Calculated band gaps for crystals that contain nitrogen

Calculations with RPBE+D3 in GPAW 26.7.0 gave the band gaps of the 11 crystals that contain nitrogen listed here. The geometries used here came from an earlier relaxation with PBE. Mean atomic masses were taken from the composition given by each formula and were not part of the calculated results.

| crystal | mean atomic mass (u) | band gap (eV) |
|---|---|---|
| Ga2SbAsN2 (I-4m2) | 60.7 | 0.0 |
| Na2PbPN (P4/mmm) | 59.6 | 0.0 |
| Sn3N4 (P6_3/m) | 58.9 | 0.0 |
| GeSnN2 (Ima2) | 54.8 | 0.8 |
| GaInN2 (R3m) | 53.1 | 0.2 |
| AlGa2AsN2 (I-4m2) | 44.9 | 0.0 |
| Ge3N4 (P6_3/m) | 39.1 | 1.9 |
| GaAl3N4 (Cm) | 25.8 | 3.4 |
| Al5GaN6 (P31m) | 24.1 | 3.7 |
| Al6GaBN8 (Cm) | 22.2 | 3.7 |
| Si3N4 (P31c) | 20.0 | 4.7 |

Divided into the 4 crystals that contain aluminium and the remaining ones, the table gave mean values of band gap of 2.7 eV and 1.1 eV. The crystals with the higher mean atomic mass generally had the smaller band gap. Not every crystal followed this tendency. GeSnN2, with a mean atomic mass of 54.8 u, had a higher mean atomic mass than AlGa2AsN2 (44.9 u), yet its band gap of 0.8 eV was larger than the 0.0 eV of AlGa2AsN2. The band gaps from RPBE+D3 were likely to be smaller than measured ones, which is usual for this method. Calculations of this kind did not show whether all of these crystals can be made, and some of them exist only on paper.